The table lists work function and mean nearest-neighbour distance for 13 films with (100) faces that contain gallium. All values were calculated with PBEsol in GPAW.

```
crystal          crystal structure                     film  work function (eV)  mean nearest-neighbour distance (Å)
Al2Ga13W6(100)                   –  14 Å, Al at the surface                4.56                               2.6346
Ga3Co(100)                P4_2/mnm                   12.4 Å                4.54                               2.3508
GaPt2Sb(100)                Pmn2_1                    7.6 Å                4.66                               2.5118
Ga(100)                       Cmce                    4.5 Å                4.36                               2.5195
TaGa3(100)                       –  10 Å, Ga at the surface                4.51                               2.6780
Zr5Ga9Cd6(100)                   –  10 Å, Cd at the surface                4.21                               2.7954
GaSb(100)                    I-4m2                   16.3 Å                4.27                               2.7968
TiGa3(100)                  I4/mmm                    3.8 Å                4.14                               2.6019
GaNi2Sb(100)                Pmn2_1                    3.7 Å                4.51                               2.3917
MgMn2GaGe2(100)                  –   8 Å, Ga at the surface                4.56                               2.5284
GaNi2As(100)                Pmn2_1                    5.1 Å                4.77                               2.3108
SrGa4(100)                  I4/mmm                    6.6 Å                3.97                               2.7729
NaGa4(100)                       –   8 Å, Ga at the surface                3.90                               2.6900
```

Most pairs of crystals follow one pattern. The one with the larger mean nearest-neighbour distance has the smaller work function. This does not hold for Al2Ga13W6(100) and Ga(100). Al2Ga13W6(100) has the larger mean nearest-neighbour distance of the two, 2.6346 Å against 2.5195 Å. Its work function of 4.56 eV is larger than the 4.36 eV of Ga(100). Of these crystals, GaSb(100) has the largest mean nearest-neighbour distance, at 2.7968 Å. GaNi2As(100) has the smallest mean nearest-neighbour distance, at 2.3108 Å.